Comparing densities of states near the Fermi level across crystals that contain nitrogen

We calculated the densities of states near the Fermi level of 9 crystals that contain nitrogen with RPBE. The calculations were run in SIESTA. The results are in the table. The crystal structures were relaxed with PBEsol before these calculations. The mean atomic mass follows from the formula alone. It is not a result of the calculations.

```
crystal,structure,DOS within 0.2 eV of the Fermi level (states/eV per atom),mean atomic mass (u)
Hf2W3N5,R-3m,0.490,98
Hf2Mo3N5,R-3m,0.551,71
Hf2TiNbN4,Pmmm,0.385,69
Zr2HfN3,P-3m1,0.295,67
HfNb3N4,Pm-3m,0.436,64
HfTiN2,P-3m1,0.394,64
HfTiNbN3,I4mm,0.358,60
AlGaAsN,P3m1,0.100,46
Zr2TiN3,P-3m1,0.341,45
```

Crystals with a higher density of states near the Fermi level mostly have a higher mean atomic mass as well. This is a trend, not a strict rule. HfNb3N4 does not fit the trend when compared with Hf2TiNbN4. It has the higher density of states near the Fermi level of the two (0.436 states/eV per atom and 0.385 states/eV per atom). However, its mean atomic mass is lower (64 u and 69 u). HfTiNbN3 and Zr2HfN3 do not follow the trend either. The mean atomic mass of HfTiNbN3 (60 u) is lower than the mean atomic mass of Zr2HfN3 (67 u). This is even though the density of states near the Fermi level of HfTiNbN3 (0.358 states/eV per atom) is higher than that of Zr2HfN3 (0.295 states/eV per atom). Hf2Mo3N5 has the highest density of states near the Fermi level in the table, at 0.551 states/eV per atom. AlGaAsN has the lowest density of states near the Fermi level, at 0.100 states/eV per atom.